Computed values of ionisation energy, band gap and electron affinity for films that contain aluminium

For 15 films that contain aluminium, the table gives the ionisation energy, band gap and electron affinity as calculated with HSE06@PBE in GPAW. The crystal structures had been relaxed beforehand with PBEsol.

| crystal | crystal structure | film | ionisation energy (eV) | band gap (eV) | electron affinity (eV) |
|---|---|---|---|---|---|
| Al2GaAs3(11-20) | P3m1 | 6.0 Å | 5.629 | 0.859 | 4.8 |
| Al2SbAs(11-20) | P3m1 | 6.3 Å | 5.417 | 1.114 | 4.3 |
| GaAlAs2(11-20) | R3m | 16.1 Å | 5.482 | 1.539 | 3.9 |
| AlIn2As3(100) | I-4m2 | 8.4 Å | 5.345 | 1.642 | 3.7 |
| AlGaInAs3(100) | Imm2 | 4.1 Å | 5.534 | 2.138 | 3.4 |
| AlAgSe2(110) | I-42d | 10.4 Å | 6.498 | 2.651 | 3.8 |
| AlBiO3(11-20) | R3c | 10.7 Å | 6.761 | 3.297 | 3.5 |
| Al2GaN3(010) | Imm2 | 9.4 Å | 6.604 | 3.531 | 3.1 |
| AlGaO3(001) | C2/m | 11.1 Å | 8.013 | 3.679 | 4.3 |
| AlH3(100) | Pnnm | 8.1 Å | 6.224 | 3.700 | 2.5 |
| AlN(10-10) | wurtzite | 5.4 Å | 6.595 | 3.796 | 2.8 |
| AlBN2(11-20) | P3m1 | 8.6 Å | 6.004 | 3.905 | 2.1 |
| LiAlO2(11-20) | R-3m | 5.6 Å | 7.229 | 5.136 | 2.1 |
| Li3Al3Br2F10(110) | – | 9 Å, Br at the surface | 8.245 | 5.858 | 2.4 |
| TaAlO4(100) | C2/m | 5.8 Å | 8.914 | 6.323 | 2.6 |

No crystal here exceeds TaAlO4(100) in band gap, and none falls below Al2GaAs3(11-20). On the whole, a larger band gap goes with a smaller electron affinity. AlGaO3(001) and AlGaInAs3(100) go against this tendency: AlGaO3(001) has the larger band gap of the two (3.679 eV against 2.138 eV), yet its electron affinity, 4.3 eV, is larger than that of AlGaInAs3(100), 3.4 eV. Among the crystals, 5 contain arsenic. Their band gaps average 1.458 eV, those of the others 4.188 eV.